# Crystals that contain sulfur: effective electron mass, volume per atom, effective hole mass and minimum direct gap

Below are LDA results for 7 crystals that contain sulfur. The calculations were run in CP2K 2026.2 and give the effective electron mass, volume per atom, effective hole mass and minimum direct gap of each crystal.

| crystal | structure | electron mass (mₑ) | volume per atom (Å³) | hole mass (mₑ) | minimum direct gap (eV) |
|---|---|---|---|---|---|
| MgS2 | Pa-3 | 0.681 | 18.33 | 0.8 | 2.4 |
| Sb4Se3S3 | Pmn2_1 | 0.482 | 24.68 | 1.1 | 0.8 |
| MgPbS2 | P3m1 | 0.417 | 27.03 | 0.6 | 1.5 |
| ZrSO | P4/nmm | 0.392 | 13.13 | 0.4 | 0.6 |
| RbBiS2 | R-3m | 0.213 | 27.27 | 0.7 | 1.6 |
| La2CdS4 | spinel | 0.204 | 27.62 | 0.6 | 0.7 |
| MgHgS2 | R3m | 0.082 | 23.57 | 0.2 | 0.6 |

Of all crystals listed, MgS2 has the largest effective electron mass (0.681 mₑ). MgHgS2 has the smallest effective electron mass (0.082 mₑ). In this table, effective electron mass and effective hole mass mostly rise together. A few crystals may depart from this. An example against the trend is MgPbS2. Its effective electron mass of 0.417 mₑ exceeds the 0.213 mₑ of RbBiS2. Its effective hole mass of 0.6 mₑ is nonetheless smaller than that of RbBiS2, which is 0.7 mₑ.

Volumes from LDA tend to be slightly smaller than measured volumes. As a result, the calculated densities are slightly too high.